The table below lists the mean nearest-neighbour distance and band gap of 14 crystals that contain oxygen, as calculated with r2SCAN+rVV10 in the unnamed plane-wave code.

| crystal | mean nearest-neighbour distance (Å) | band gap (eV) |
|---|---|---|
| Ba6GaBiO2 (P4/mmm) | 2.92 | 0.00 |
| CaHf2PbO6 (Imm2) | 2.15 | 3.78 |
| SiCO4 (Cmmm) | 1.62 | 2.79 |
| ZnCdO2 (P3m1) | 2.01 | 0.37 |
| W3MoO12 (P4) | 1.81 | 1.21 |
| HfTa2GeO8 (Pmm2) | 2.01 | 1.07 |
| PtO2 (CdI2 type) | 2.03 | 1.67 |
| YHO (Fddd) | 2.22 | 2.61 |
| ZnBe3O4 (I-42m) | 1.69 | 5.15 |
| MgO (rock salt) | 2.10 | 5.71 |
| YVO4 (I4_1/a) | 1.82 | 3.16 |
| RuO2 (rutile) | 1.93 | 0.00 |
| Y2SiSnO7 (Cm) | 1.84 | 4.38 |
| SrLuFe2O5 (P4/mmm) | 2.08 | 0.00 |

Of the crystals in the table, Ba6GaBiO2 has the largest mean nearest-neighbour distance, at 2.92 Å, and SiCO4 the smallest, at 1.62 Å. Within this set of crystals, the mean nearest-neighbour distance gives no reliable indication of the band gap. Although the mean nearest-neighbour distance of W3MoO12 (1.81 Å) is close to that of Y2SiSnO7 (1.84 Å), their band gaps differ markedly, at 1.21 eV and 4.38 eV.